The table lists the elastic constant C44, mean nearest-neighbour distance and Poisson's ratio of 15 crystals that contain mercury, calculated with PET-MAD-S 1.6 in UPET.

```json
[
  {"crystal": "HgSnN2", "structure": "R3m", "C44 (GPa)": 28.4, "mean nearest-neighbour distance (Å)": 2.10, "Poisson's ratio": 0.3659},
  {"crystal": "HgAl2Se4", "structure": "I-4", "C44 (GPa)": 31.7, "mean nearest-neighbour distance (Å)": 2.44, "Poisson's ratio": 0.2585},
  {"crystal": "MgHgS2", "structure": "P3m1", "C44 (GPa)": 14.3, "mean nearest-neighbour distance (Å)": 2.49, "Poisson's ratio": 0.3666},
  {"crystal": "Cd5Hg3SeS7", "structure": "P3m1", "C44 (GPa)": 11.5, "mean nearest-neighbour distance (Å)": 2.56, "Poisson's ratio": 0.3870},
  {"crystal": "CdHgSeS", "structure": "P3m1", "C44 (GPa)": 12.2, "mean nearest-neighbour distance (Å)": 2.60, "Poisson's ratio": 0.3719},
  {"crystal": "Hg2SeS", "structure": "P6_3mc", "C44 (GPa)": 11.7, "mean nearest-neighbour distance (Å)": 2.60, "Poisson's ratio": 0.3759},
  {"crystal": "Hg5TeS4", "structure": "I-4m2", "C44 (GPa)": 19.2, "mean nearest-neighbour distance (Å)": 2.60, "Poisson's ratio": 0.3808},
  {"crystal": "Hg4Se3S", "structure": "P3m1", "C44 (GPa)": 12.6, "mean nearest-neighbour distance (Å)": 2.64, "Poisson's ratio": 0.3634},
  {"crystal": "HgZnTe2", "structure": "P3m1", "C44 (GPa)": 10.2, "mean nearest-neighbour distance (Å)": 2.70, "Poisson's ratio": 0.3513},
  {"crystal": "MgHg2Te2Se", "structure": "P3m1", "C44 (GPa)": 6.9, "mean nearest-neighbour distance (Å)": 2.72, "Poisson's ratio": 0.3948},
  {"crystal": "Hg4Te3Se", "structure": "P-4m2", "C44 (GPa)": 17.9, "mean nearest-neighbour distance (Å)": 2.79, "Poisson's ratio": 0.3743},
  {"crystal": "Li3Hg", "structure": "Fm-3m", "C44 (GPa)": 19.1, "mean nearest-neighbour distance (Å)": 2.81, "Poisson's ratio": 0.3819},
  {"crystal": "CdHg3Te4", "structure": "P-43m", "C44 (GPa)": 14.0, "mean nearest-neighbour distance (Å)": 2.84, "Poisson's ratio": 0.3992},
  {"crystal": "CsHgCl3", "structure": "cubic perovskite", "C44 (GPa)": 12.7, "mean nearest-neighbour distance (Å)": 2.88, "Poisson's ratio": 0.3076},
  {"crystal": "LaTlHg2", "structure": "Heusler", "C44 (GPa)": 18.1, "mean nearest-neighbour distance (Å)": 3.24, "Poisson's ratio": 0.4128}
]
```

For these crystals, the mean nearest-neighbour distance and the elastic constant C44 appear unrelated. The highest elastic constant C44 belongs to HgAl2Se4 (31.7 GPa). The lowest belongs to MgHg2Te2Se (6.9 GPa).